Palladium-doped crystals that contain oxygen: calculated gap between filled and empty levels and change in volume per atom

This memo covers 6 palladium-doped crystals that contain oxygen. Their gap between filled and empty levels and change in volume per atom come from r2SCAN calculations run in the unnamed code and are given in the table that follows.

```
crystal  crystal structure                      defect  gap between filled and empty levels (eV)  change in volume (%)
Ag2O3                 Fdd2  Pd-doped, cell of 30 atoms                                       0.3                -1.169
BiFeO3                 R3c  Pd-doped, cell of 30 atoms                                       0.0                 0.945
SrTiO3              I4/mcm  Pd-doped, cell of 40 atoms                                       1.5                 0.072
Bi2SeO2             I4/mmm  Pd-doped, cell of 25 atoms                                       0.0                 4.059
ZrO2              P4_2/nmc  Pd-doped, cell of 48 atoms                                       2.2                 0.507
LaAlO3                R-3c  Pd-doped, cell of 40 atoms                                       0.0                 2.785
```

Sorting by gap between filled and empty levels and by change in volume per atom gives broadly opposite orders, since crystals with a larger gap between filled and empty levels tend to have a smaller change in volume per atom. Pd-doped ZrO2 and Pd-doped Ag2O3 go against this tendency. The gap between filled and empty levels of Pd-doped ZrO2 (2.2 eV) is larger than that of Pd-doped Ag2O3 (0.3 eV), yet its change in volume per atom (0.507 %) is larger than the change in volume per atom of Pd-doped Ag2O3 (-1.169 %).